The following table gives maximum atomic spin moment, band gap on the k-point mesh and volume per atom for 15 crystals of four elements. The values were obtained with PBE+U, as implemented in VASP 6.6.1. Zero stands for any gap under 0.1 eV. The mean atomic mass is derived from the composition and does not depend on the calculations.

| crystal | structure | max. spin moment of an atom (μB) | gap on the k-point mesh (eV) | mean atomic mass (u) | volume per atom (Å³) |
|---|---|---|---|---|---|
| Eu3Y7Cd3Rh | P6_3/mmc | 6.8 | 0.0 | 108.5 | 30.11 |
| Eu2Y3GaCo5 | Cmcm | 6.8 | 0.0 | 85.0 | 20.83 |
| Gd3Ni11Pd2B2 | Cmmm | 6.9 | 0.0 | 75.1 | 13.58 |
| GdCo2SiC | Cmcm | 6.9 | 0.0 | 63.0 | 13.33 |
| Eu2Ni9Cu3P7 | P-6 | 6.7 | 0.0 | 59.0 | 13.16 |
| Ba4La2Fe6O13 | Fmmm | 3.6 | 1.7 | 54.8 | 15.89 |
| Sr2Mn3CuO6 | Fmmm | 3.4 | 0.2 | 41.6 | 13.64 |
| Ca3GdNiO6 | R-3c | 6.8 | 0.0 | 39.3 | 12.87 |
| Co2NiAs2O8 | P2_1/c | 2.7 | 2.2 | 35.0 | 12.22 |
| Rb2LiFeF6 | R-3m | 4.4 | 3.7 | 34.8 | 15.10 |
| V3Fe2NiO8 | Cm | 4.2 | 1.2 | 32.2 | 11.18 |
| LiMn3Co4O12 | Im-3 | 3.9 | 0.0 | 30.0 | 9.60 |
| K4MnSi2O7 | P-1 | 4.6 | 1.6 | 27.1 | 17.81 |
| Li10CoSn3O12 | C2 | 2.7 | 2.1 | 26.0 | 9.87 |
| VSO3F | P2_1/c | 1.9 | 1.8 | 25.0 | 13.17 |

Crystals with a larger maximum atomic spin moment mostly have a smaller band gap on the k-point mesh. The tendency fails for Rb2LiFeF6 and Sr2Mn3CuO6. Although Rb2LiFeF6 has the larger maximum atomic spin moment, 4.4 μB against 3.4 μB, its band gap on the k-point mesh of 3.7 eV is larger than the 0.2 eV of Sr2Mn3CuO6. Crystals that contain iron, 3 in this table, reach a mean band gap on the k-point mesh of 2.2 eV. The remaining crystals have a mean of 0.7 eV.